### Crystals of three elements and their computed reflectance at 589 nm, median optical transition energy and extinction coefficient at 193 nm

For 10 crystals of three elements, the following table gives the reflectance at 589 nm, median optical transition energy and extinction coefficient at 193 nm. These values come from calculations with r2SCAN (shifted to the DD-RSH-CAM gap), carried out in VASP. The mean atomic mass requires no calculation of the crystal at all, since it follows from the formula.

| crystal | structure | reflectance at 589 nm (%) | median optical transition energy (eV) | extinction coefficient at 193 nm | mean atomic mass (u) |
|---|---|---|---|---|---|
| Zr3HfO8 | I-42m | 12 | 11.11 | 0.00 | 48 |
| Sc3Ga5N8 | I-4m2 | 17 | 7.71 | 1.71 | 37 |
| Li3BiO4 | I-43m | 10 | 10.52 | 0.88 | 37 |
| Ge2PN3 | P2_1 | 28 | 5.83 | 1.75 | 36 |
| Li3TaO4 | I-43m | 9 | 12.78 | 0.00 | 33 |
| Ca2GeO4 | I4/mmm | 8 | 12.97 | 0.00 | 31 |
| ZnSiN2 | Pna2_1 | 12 | 11.41 | 0.12 | 30 |
| Si5SnN8 | Pm | 10 | 12.07 | 0.14 | 27 |
| Li3NbO4 | I-43m | 9 | 11.94 | 0.00 | 22 |
| Si2PN3 | P2_1 | 20 | 7.80 | 1.27 | 22 |

The two ends of the table in median optical transition energy are Ca2GeO4, with 12.97 eV, and Ge2PN3, with 5.83 eV, the former having the highest median optical transition energy and the latter the lowest median optical transition energy. On the whole, the reflectance at 589 nm and the median optical transition energy move in opposite directions: where the reflectance at 589 nm is higher, the median optical transition energy is mostly lower, with some exceptions.

ZnSiN2 and Li3BiO4 run against this tendency. ZnSiN2 has the higher reflectance at 589 nm (12 % against 10 %), while its median optical transition energy of 11.41 eV is higher than the 10.52 eV of Li3BiO4. If we separate out the 5 crystals that contain oxygen, their mean median optical transition energy is 11.86 eV, while the others average 8.96 eV.